## Results on band gaps for crystals that contain nitrogen

So far, 11 crystals that contain nitrogen have been calculated with PBE0@PBE in GPAW 26.7.0, and their band gaps are listed in the table. All structures come from an earlier relaxation with PBE. Mean atomic masses were taken from the formulas, not from the calculations.

```
crystal,structure,band gap (eV),mean atomic mass (u)
NbN,I4_1md,1.47,53.5
Ga4P3N,P-4m2,1.92,48.2
AlGa4In3N8,R-3m,2.08,47.6
AlInB2N4,P3m1,2.53,27.4
Al2InN3,P3m1,2.86,35.1
NbNO,I4_1md,3.09,41.0
Mg3Si2Ge2SnN8,P1,3.35,31.6
Ge3N4,I-43d,3.70,39.1
HfSi4GeN8,I-4,4.46,34.0
SiGe3N4O2,P1,5.29,33.4
Si5GeN8,Pm,6.15,23.2
```

At 6.15 eV, the band gap of Si5GeN8 is the largest in the set, while NbN comes lowest with 1.47 eV. Crystals with a larger band gap mostly have a lower mean atomic mass, though not in every case. For Ge3N4 and AlInB2N4, things go the other way: Ge3N4 leads in band gap with 3.70 eV against 2.53 eV, but its mean atomic mass is higher, at 39.1 u compared with 27.4 u.